Calculated with PBEsol in Quantum ESPRESSO: formation energy and minimum direct gap of 12 crystals of space group Pmmm that contain nitrogen. Mean atomic masses come from the formulas, not from the calculations.

| crystal | formation energy (eV/atom) | mean atomic mass (u) | minimum direct gap (eV) |
|---|---|---|---|
| YAl2GaN4 | -0.9478 | 33.6 | 1.98 |
| YAl3N4 | -1.2603 | 28.2 | 1.55 |
| YAl2InN4 | -0.7706 | 39.2 | 1.21 |
| Sc2AlInN4 | -1.2458 | 36.0 | 0.81 |
| Sc2AlGaN4 | -1.3065 | 30.3 | 0.74 |
| YSc2InN4 | -1.4218 | 43.7 | 0.69 |
| YScAl2N4 | -1.3474 | 30.5 | 0.65 |
| YSc2GaN4 | -1.4824 | 38.1 | 0.47 |
| Sc3GaN4 | -1.5793 | 32.6 | 0.41 |
| Sc2GaInN4 | -0.9876 | 41.3 | 0.31 |
| YSc2AlN4 | -1.7466 | 32.7 | 0.26 |
| Sc3AlN4 | -1.8378 | 27.2 | 0.20 |

- As a rule, where the formation energy is higher, the minimum direct gap is larger too.
- Sc2GaInN4 and YSc2InN4 go against this. Sc2GaInN4 has the higher formation energy (-0.9876 eV/atom against -1.4218 eV/atom), yet its minimum direct gap is smaller: 0.31 eV against 0.69 eV.
- Mean minimum direct gap: 0.50 eV for the 9 crystals that contain scandium, 1.58 eV for the others.
- The minimum direct gap ranges from 0.20 eV for Sc3AlN4 to 1.98 eV for YAl2GaN4.